We look at the mean nearest-neighbour distance and band gap of 12 sheets that contain selenium. The numbers are calculated, not measured. The method is rev-vdW-DF2, and the program is VASP 6.6.1.

| crystal | form | mean nearest-neighbour distance (Å) | band gap (eV) |
|---|---|---|---|
| Al8Te2Se3S3 | single layer | 2.4419 | 1.371 |
| Pt2SnSe4S2 | 2 layers | 2.4805 | 1.131 |
| In3Se2S | 2 layers | 2.6181 | 0.986 |
| ZrSe2 | single layer | 2.6958 | 0.427 |
| BiSbSe3 | 2 layers | 2.8794 | 0.360 |
| Pt4Se7S | 2 layers | 2.4882 | 0.303 |
| NbCrSe4 | single layer | 2.5162 | 0.000 |
| NbSe2 | 4 layers | 2.6068 | 0.000 |
| MnFeSe2 | 2 layers | 2.3557 | 0.000 |
| GeSb2Te3Se | 2 layers | 2.9290 | 0.000 |
| SnPbSe3 | 2 layers | 2.8011 | 0.000 |
| NbW3SeS7 | 2 layers | 2.4287 | 0.000 |

Compare the mean nearest-neighbour distance with the band gap. No clear pattern connects the two in this table. For Pt2SnSe4S2 and Pt4Se7S, the mean nearest-neighbour distance nearly matches, at 2.4805 Å and 2.4882 Å. The band gap clearly does not, at 1.131 eV and 0.303 eV. The range of the mean nearest-neighbour distance runs from 2.3557 Å for MnFeSe2 to 2.9290 Å for GeSb2Te3Se.